# Densities of states near the Fermi level for a set of crystals that contain silicon

The table below lists the calculated densities of states near the Fermi level of 14 crystals that contain silicon, obtained with LDA in GPAW. Before these calculations, all structures were relaxed with a different method, PBEsol. The mean atomic mass is not a calculated result: it follows directly from the formula.

```
crystal       structure  DOS within 0.2 eV of the Fermi level (states/eV per atom)  mean atomic mass (u)
Si3C              P-4m2                                                      0.142                 24.07
Ti3SiO4            Imm2                                                      0.367                 29.46
TiNiSi2            Pmmn                                                      0.343                 40.68
Mn3FeSi4             R3                                                      0.987                 41.62
NiSi              P2_13                                                      0.326                 43.39
Ti4Si3Ge           P2/m                                                      0.538                 43.54
NiRuSi4            R-3m                                                      0.345                 45.35
BaSrSi4            P2/m                                                      0.280                 56.22
Ba2SrSi6          P-3m1                                                      0.306                 58.98
CoMoSi     half-Heusler                                                      1.496                 60.99
NiPtSi2          Pmc2_1                                                      0.238                 77.49
Pd4SiGe           P-6m2                                                      0.478                 87.73
HfTiW2Si4            Pm                                                      0.350                 88.30
GaAu2Si2B         P-6m2                                                      0.235                 88.44
```

Of all entries, CoMoSi shows the highest density of states near the Fermi level (1.496 states/eV per atom), while Si3C shows the lowest (0.142 states/eV per atom). No clear connection between mean atomic mass and density of states near the Fermi level can be read from these values.